# Calculated formation energy and lattice parameter a of crystals of space group P3m1 that contain carbon

This table covers 9 crystals of space group P3m1 that contain carbon. The formation energy and lattice parameter a shown for each were computed with PBEsol, and the runs were done in VASP.

```
crystal     formation energy (eV/atom)  a (Å)
Ta3VC2                           -0.59  3.054
Mo2Si3C5                          0.18  3.087
NbCrSi3C5                         0.05  3.114
HfSi7C8                          -0.19  3.123
HfTiSi4C6                        -0.10  3.174
Si3SnPbC3                         0.42  3.209
Ta4Ge2SnC3                        0.34  3.319
WSnC2                             0.81  3.429
GePb5C4                           1.31  3.816
```

The lattice parameter a is largest for GePb5C4, with 3.816 Å, and smallest for Ta3VC2, with 3.054 Å. If you sort the crystals by formation energy, the lattice parameter a mostly increases along with it, though a few crystals break the pattern.

The trend does not hold for Mo2Si3C5 and HfSi7C8. With 0.18 eV/atom against -0.19 eV/atom, Mo2Si3C5 has the higher formation energy, and still its lattice parameter a, at 3.087 Å, is smaller than that of HfSi7C8, at 3.123 Å. The 5 crystals that contain silicon have a mean lattice parameter a of 3.141 Å, and the others one of 3.404 Å.